This entry gives the calculated volume per atom, net spin moment per atom and density for 9 crystals that contain vanadium, obtained with rev-vdW-DF2 in VASP 6.6.1. The mean atomic mass does not come from the calculations. It follows from the formula.

\begin{tabular}{lrrrr}
\hline
crystal & volume per atom (Å³) & net moment per atom (μB) & density (g/cm³) & mean atomic mass (u) \\
\hline
VIr3O6 (R3) & 10.892 & 0.20 & 11.0 & 72.4 \\
VWTe3Se (P3m1) & 24.011 & 0.13 & 8.0 & 116.1 \\
VReTe2S2 (P-6m2) & 21.319 & 0.15 & 7.2 & 92.7 \\
V2Ge2Te5 (P-3m1) & 25.747 & 0.46 & 6.3 & 98.3 \\
V2Te2SeS (P3m1) & 21.485 & 0.28 & 6.0 & 78.0 \\
VSnSe4 (P2/m) & 23.089 & 0.10 & 5.8 & 80.9 \\
VWS4 (P-6m2) & 17.516 & 0.12 & 5.7 & 60.5 \\
VCuP2Se6 (C2) & 22.084 & 0.20 & 4.9 & 65.0 \\
VO2 (P4\_2/mnm) & 9.849 & 0.33 & 4.7 & 27.6 \\
\hline
\end{tabular}

Crystals with a higher density tend to have a higher mean atomic mass as well, though not in every case. Against the trend, the mean atomic mass of VIr3O6 is lower than that of V2Ge2Te5, 72.4 u against 98.3 u, although its density is higher, 11.0 g/cm³ against 6.3 g/cm³. V2Ge2Te5 has the heavier atoms, yet VIr3O6 has the higher density. The reason is the larger volume per atom of V2Ge2Te5, 25.747 Å³ compared with 10.892 Å³. No crystal here exceeds VIr3O6 in density (11.0 g/cm³), and none falls below VO2 (4.7 g/cm³).